Calculations with PBEsol in Quantum ESPRESSO have given us the maximum shift of a host atom, outward shift of the neighbours and maximum gap near the Fermi level of 20 point defects in crystals that contain oxygen, which are set out in the table below.

```json
[
  {"crystal": "LaYAl2O6", "crystal structure": "R32", "defect": "Al-on-La antisite, cell of 40 atoms", "max. shift of a host atom (Å)": 0.5, "mean outward shift of neighbours (Å)": -0.49, "max. gap near the Fermi level (eV)": 4.25},
  {"crystal": "SiO2", "crystal structure": "I-4", "defect": "Si vacancy, cell of 35 atoms", "max. shift of a host atom (Å)": 1.0, "mean outward shift of neighbours (Å)": -0.33, "max. gap near the Fermi level (eV)": 3.71},
  {"crystal": "V2O5", "crystal structure": "Pmmn", "defect": "V vacancy, cell of 27 atoms", "max. shift of a host atom (Å)": 1.6, "mean outward shift of neighbours (Å)": -0.25, "max. gap near the Fermi level (eV)": 0.43},
  {"crystal": "HfTiO4", "crystal structure": "P2_1/m", "defect": "Hf vacancy, cell of 23 atoms", "max. shift of a host atom (Å)": 0.9, "mean outward shift of neighbours (Å)": -0.12, "max. gap near the Fermi level (eV)": 2.31},
  {"crystal": "SiGeN2O", "crystal structure": "Cm", "defect": "N vacancy (next to 1 Ge and 2 Si), cell of 29 atoms", "max. shift of a host atom (Å)": 0.4, "mean outward shift of neighbours (Å)": -0.07, "max. gap near the Fermi level (eV)": 1.70},
  {"crystal": "TiO2", "crystal structure": "Fd-3m", "defect": "Ti vacancy, cell of 23 atoms", "max. shift of a host atom (Å)": 0.0, "mean outward shift of neighbours (Å)": -0.03, "max. gap near the Fermi level (eV)": 2.90},
  {"crystal": "Hf3TiO8", "crystal structure": "P-43m", "defect": "O vacancy (3-fold site), cell of 23 atoms", "max. shift of a host atom (Å)": 0.1, "mean outward shift of neighbours (Å)": -0.01, "max. gap near the Fermi level (eV)": 2.64},
  {"crystal": "Zr3HfO8", "crystal structure": "Amm2", "defect": "Hf-on-Zr antisite (site 1 of 2), cell of 24 atoms", "max. shift of a host atom (Å)": 0.0, "mean outward shift of neighbours (Å)": -0.01, "max. gap near the Fermi level (eV)": 4.17},
  {"crystal": "ZnCdSn2O6", "crystal structure": "R3", "defect": "Sn-on-Cd antisite, cell of 40 atoms", "max. shift of a host atom (Å)": 0.1, "mean outward shift of neighbours (Å)": 0.00, "max. gap near the Fermi level (eV)": 0.88},
  {"crystal": "MgZnO2", "crystal structure": "P-6m2", "defect": "Zn-on-Mg antisite, cell of 32 atoms", "max. shift of a host atom (Å)": 0.0, "mean outward shift of neighbours (Å)": 0.02, "max. gap near the Fermi level (eV)": 1.17},
  {"crystal": "Mg3ZnO4", "crystal structure": "Pm-3m", "defect": "O vacancy (next to 6 Mg), cell of 31 atoms", "max. shift of a host atom (Å)": 0.0, "mean outward shift of neighbours (Å)": 0.02, "max. gap near the Fermi level (eV)": 1.44},
  {"crystal": "BaSr2Ti3O9", "crystal structure": "P4/mmm", "defect": "Ba-on-Sr antisite, cell of 30 atoms", "max. shift of a host atom (Å)": 0.0, "mean outward shift of neighbours (Å)": 0.03, "max. gap near the Fermi level (eV)": 1.83},
  {"crystal": "Sc2AlInO6", "crystal structure": "R3", "defect": "In-on-Sc antisite (site 1 of 2), cell of 40 atoms", "max. shift of a host atom (Å)": 0.1, "mean outward shift of neighbours (Å)": 0.05, "max. gap near the Fermi level (eV)": 3.53},
  {"crystal": "ScInO3", "crystal structure": "R-3", "defect": "In-on-Sc antisite, cell of 40 atoms", "max. shift of a host atom (Å)": 0.1, "mean outward shift of neighbours (Å)": 0.05, "max. gap near the Fermi level (eV)": 2.99},
  {"crystal": "Sc2AlGaO6", "crystal structure": "R3", "defect": "Ga-on-Al antisite, cell of 40 atoms", "max. shift of a host atom (Å)": 0.1, "mean outward shift of neighbours (Å)": 0.05, "max. gap near the Fermi level (eV)": 4.42},
  {"crystal": "HfO2", "crystal structure": "P4_2/nmc", "defect": "Hf vacancy, cell of 23 atoms", "max. shift of a host atom (Å)": 0.3, "mean outward shift of neighbours (Å)": 0.06, "max. gap near the Fermi level (eV)": 3.60},
  {"crystal": "La2AlFeO6", "crystal structure": "R-3", "defect": "Fe vacancy, cell of 39 atoms", "max. shift of a host atom (Å)": 0.3, "mean outward shift of neighbours (Å)": 0.12, "max. gap near the Fermi level (eV)": 0.69},
  {"crystal": "Al4GeO8", "crystal structure": "C2/m", "defect": "Al vacancy (4-fold site), cell of 25 atoms", "max. shift of a host atom (Å)": 0.2, "mean outward shift of neighbours (Å)": 0.16, "max. gap near the Fermi level (eV)": 3.60},
  {"crystal": "FeBO3", "crystal structure": "R-3c", "defect": "B vacancy, cell of 39 atoms", "max. shift of a host atom (Å)": 0.3, "mean outward shift of neighbours (Å)": 0.25, "max. gap near the Fermi level (eV)": 0.28},
  {"crystal": "Ba2CuClO2", "crystal structure": "R-3m", "defect": "Cu vacancy, cell of 23 atoms", "max. shift of a host atom (Å)": 0.3, "mean outward shift of neighbours (Å)": 0.30, "max. gap near the Fermi level (eV)": 2.55}
]
```

The largest outward shift of the neighbours in the table belongs to the Cu vacancy in Ba2CuClO2 (0.30 Å), and the smallest to the Al-on-La antisite in LaYAl2O6 (-0.49 Å). As far as this table shows, the maximum shift of a host atom and the outward shift of the neighbours vary independently of each other.